Distance to the site's neighbours and change in volume per atom of selected point defects in crystals that contain oxygen

Using SevenNet-l3i5+D3(BJ) within SevenNet 0.13.0, we calculated the distance to the site's neighbours and change in volume per atom of 13 point defects in crystals that contain oxygen. The results are collected in the table.

| crystal | crystal structure | defect | mean distance to neighbours (Å) | change in volume (%) |
|---|---|---|---|---|
| SrRu2O6 | P-31m | Cl-doped, cell of 27 atoms | 2.404 | 3.1 |
| LiLa4AuO8 | Cmmm | Ba-doped, cell of 28 atoms | 2.606 | 2.7 |
| MgVO3 | Cmcm | S-doped, cell of 40 atoms | 2.035 | 1.9 |
| Sb2O5 | Cmcm | F-doped, cell of 42 atoms | 2.308 | 1.8 |
| SrTi2PbO6 | Pmm2 | 8.33% N | 1.992 | −0.3 |
| Li2ScInO4 | I-4m2 | Mn-doped, cell of 32 atoms | 2.198 | 1.9 |
| La2YAlO6 | R-3 | Lu-doped, cell of 40 atoms | 2.173 | −0.9 |
| LaAlO3 | Cmcm | Ge-doped, cell of 30 atoms | 1.909 | 0.7 |
| Li2ZnGeO4 | Pc | 12.5% N | 1.997 | 1.0 |
| In2O3 | R-3c | 12.5% Cd | 2.328 | 1.9 |
| Sr2HfTiO6 | I4/m | Ni-doped, cell of 40 atoms | 1.921 | −1.2 |
| Ba2ScNbO6 | Fm-3m | Hf-doped, cell of 40 atoms | 2.081 | 0.7 |
| ZrO2 | rutile | 12.5% F, +1% biaxial strain in the (001) plane | 2.283 | 1.5 |

With some exceptions, the crystals with a larger distance to the site's neighbours also show a larger change in volume per atom. One departure from the trend concerns Lu-doped La2YAlO6 and Li2ZnGeO4 with 12.5% N: the distance to the site's neighbours of Lu-doped La2YAlO6 is larger (2.173 Å versus 1.997 Å), yet its change in volume per atom (−0.9 %) is smaller than that of Li2ZnGeO4 with 12.5% N (1.0 %). Mn-doped Li2ScInO4 and Lu-doped La2YAlO6 are almost identical in distance to the site's neighbours, with 2.198 Å and 2.173 Å, but differ markedly in change in volume per atom: 1.9 % against −0.9 %.